Below are 17 crystals of space group P4mm that contain platinum with their formation energy, transverse speed of sound, Poisson's ratio and Young's modulus, as calculated using UPET with PET-OMat-S.

<table>
<tr><th>crystal</th><th>formation energy (eV/atom)</th><th>transverse speed of sound (km/s)</th><th>Poisson's ratio</th><th>Young's modulus (GPa)</th></tr>
<tr><td>CoNi4Pd2Pt</td><td>-0.0004</td><td>2.59</td><td>0.316</td><td>203</td></tr>
<tr><td>CuPtIrRu</td><td>-0.0315</td><td>2.68</td><td>0.284</td><td>301</td></tr>
<tr><td>Ni3PdPt4</td><td>-0.0507</td><td>2.14</td><td>0.346</td><td>196</td></tr>
<tr><td>CoNi3Pt4</td><td>-0.0546</td><td>2.24</td><td>0.328</td><td>210</td></tr>
<tr><td>Co3Cu3Pt2</td><td>-0.0621</td><td>2.42</td><td>0.313</td><td>193</td></tr>
<tr><td>MnFe6CoPt2</td><td>-0.0631</td><td>2.59</td><td>0.315</td><td>197</td></tr>
<tr><td>MnFe2Ni5Pt2</td><td>-0.0639</td><td>2.50</td><td>0.327</td><td>190</td></tr>
<tr><td>FeNi3Pt4</td><td>-0.1097</td><td>2.30</td><td>0.276</td><td>214</td></tr>
<tr><td>MnFeCo2Ni2Pt2</td><td>-0.1258</td><td>2.66</td><td>0.290</td><td>223</td></tr>
<tr><td>MnFe3Pd2Pt2</td><td>-0.1709</td><td>2.42</td><td>0.302</td><td>185</td></tr>
<tr><td>TaFeNiPt</td><td>-0.2349</td><td>2.30</td><td>0.325</td><td>203</td></tr>
<tr><td>Al2Ni2PtRu</td><td>-0.4162</td><td>2.55</td><td>0.346</td><td>175</td></tr>
<tr><td>Ni2Pt2SiGe</td><td>-0.5138</td><td>1.99</td><td>0.381</td><td>138</td></tr>
<tr><td>Al3Ni3CuPt</td><td>-0.5767</td><td>2.62</td><td>0.341</td><td>158</td></tr>
<tr><td>TaAlCoPt</td><td>-0.6307</td><td>2.72</td><td>0.290</td><td>258</td></tr>
<tr><td>TiAlCoPt</td><td>-0.7036</td><td>2.22</td><td>0.355</td><td>129</td></tr>
<tr><td>Al3CoPtIr</td><td>-0.8187</td><td>2.30</td><td>0.362</td><td>158</td></tr>
</table>

Of all entries, CuPtIrRu has the highest Young's modulus at 301 GPa, while TiAlCoPt has the lowest at 129 GPa. By and large, Young's modulus decreases as Poisson's ratio increases across these crystals. Against the tendency, CoNi3Pt4 shows a higher Poisson's ratio than MnFe3Pd2Pt2 (0.328 vs. 0.302), while its Young's modulus is higher (210 GPa vs. 185 GPa).